### Calculated maximum zone-centre phonon frequency without LO shift and mean nearest-neighbour distance of crystals that contain gallium

For 11 crystals that contain gallium, the table gives maximum zone-centre phonon frequency without LO shift and mean nearest-neighbour distance. The values come from SevenNet-l3i5+D3(BJ) calculations run in SevenNet. The mean atomic mass follows directly from each formula and is not a result of the calculations.

| crystal | max. phonon at Γ, no LO shift (cm⁻¹) | mean atomic mass (u) | mean nearest-neighbour distance (Å) |
|---|---|---|---|
| GaCuBr4 (C2/m) | 206.8 | 75 | 2.573 |
| GaIn3Se3S (P3m1) | 269.7 | 85 | 2.581 |
| GaInSeS (Pm) | 301.6 | 74 | 2.483 |
| Ga2SeS (R3m) | 309.7 | 63 | 2.411 |
| Ga3SeS2 (C2/m) | 321.0 | 59 | 2.362 |
| GaInS3 (R3c) | 342.4 | 56 | 2.410 |
| YGaIn4N6 (P3) | 581.5 | 58 | 2.091 |
| ScGaIn2O6 (R3) | 614.8 | 44 | 2.042 |
| LiGaO2 (P4/mmm) | 639.7 | 27 | 1.918 |
| ScZn3GaO6 (R3m) | 703.9 | 37 | 1.981 |
| Sc2AlGaO6 (Cm) | 740.0 | 28 | 1.937 |

As a rule, the entries with a larger mean nearest-neighbour distance are those with a lower maximum zone-centre phonon frequency without LO shift. GaIn3Se3S and GaCuBr4 go against this: GaIn3Se3S has the larger mean nearest-neighbour distance of the two (2.581 Å against 2.573 Å), yet its maximum zone-centre phonon frequency without LO shift is higher, 269.7 cm⁻¹ against 206.8 cm⁻¹. A mean maximum zone-centre phonon frequency without LO shift of 674.6 cm⁻¹ holds for the 4 crystals that contain oxygen, against 333.2 cm⁻¹ for the rest.